This table gives the volume per atom, Young's modulus and elastic constant C12 of 7 crystals of space group P4/mmm that contain oxygen, as obtained from SevenNet-0 calculations carried out in SevenNet 0.13.0. No calculation is needed for the mean atomic mass, which follows from the formula.

| crystal | volume per atom (Å³) | Young's modulus (GPa) | C12 (GPa) | mean atomic mass (u) |
|---|---|---|---|---|
| NaCaO2 | 13.969 | 87.3 | 56 | 23.77 |
| SrCaV2O6 | 11.681 | 138.5 | 113 | 32.56 |
| SrCaNb2O6 | 13.466 | 167.6 | 101 | 40.95 |
| Sr2ZrIrO6 | 13.822 | 163.7 | 93 | 55.47 |
| SrCaTa2O6 | 13.265 | 159.6 | 96 | 58.56 |
| Ba3Zr2HfO9 | 15.214 | 227.8 | 87 | 61.13 |
| Ba3TaSn2O9 | 14.823 | 183.9 | 69 | 64.96 |

Among the crystals in the table, Ba3Zr2HfO9 has the highest Young's modulus (227.8 GPa) and NaCaO2 has the lowest Young's modulus (87.3 GPa). In most cases, a higher mean atomic mass goes together with a higher Young's modulus. SrCaTa2O6 is an exception to this trend: its mean atomic mass is higher than that of SrCaNb2O6 (58.56 u against 40.95 u), yet its Young's modulus is lower (159.6 GPa against 167.6 GPa). The 4 crystals that contain calcium have a mean Young's modulus of 138.2 GPa, compared with 191.8 GPa for the remaining crystals. The Young's modulus goes up at some steps and down at others in the series SrCaV2O6 138.5 GPa, SrCaNb2O6 167.6 GPa, SrCaTa2O6 159.6 GPa, in which one element moves down its group while the rest stays the same.